Distance to the site's neighbours and density of states near the Fermi level, point defects in crystals that contain boron

Calculated distance to the site's neighbours and density of states near the Fermi level of 6 point defects in crystals that contain boron. Method BEEF-vdW, program VASP 6.6.1.

| crystal | crystal structure | defect | mean distance to neighbours (Å) | DOS within 0.4 eV of the Fermi level (states/eV per atom) |
|---|---|---|---|---|
| Mo3B2 | P4/mbm | Cr-doped, cell of 30 atoms | 2.595 | 0.56 |
| MoB2 | P6/mmm | 12.5% Nb | 2.428 | 0.49 |
| TiB2 | P6/mmm | 4.17% Nb | 2.404 | 0.16 |
| VB2 | P6/mmm | Hf-doped, cell of 24 atoms | 2.374 | 0.42 |
| Fe2B | I4/mcm | 12.5% Ga | 2.325 | 0.74 |
| Ru2B3 | P6_3/mmc | Fe-doped, cell of 40 atoms | 2.132 | 0.25 |

The largest distance to the site's neighbours belongs to Cr-doped Mo3B2 at 2.595 Å, the smallest distance to the site's neighbours to Fe-doped Ru2B3 at 2.132 Å. Density of states near the Fermi level and distance to the site's neighbours show no clear relation in this table.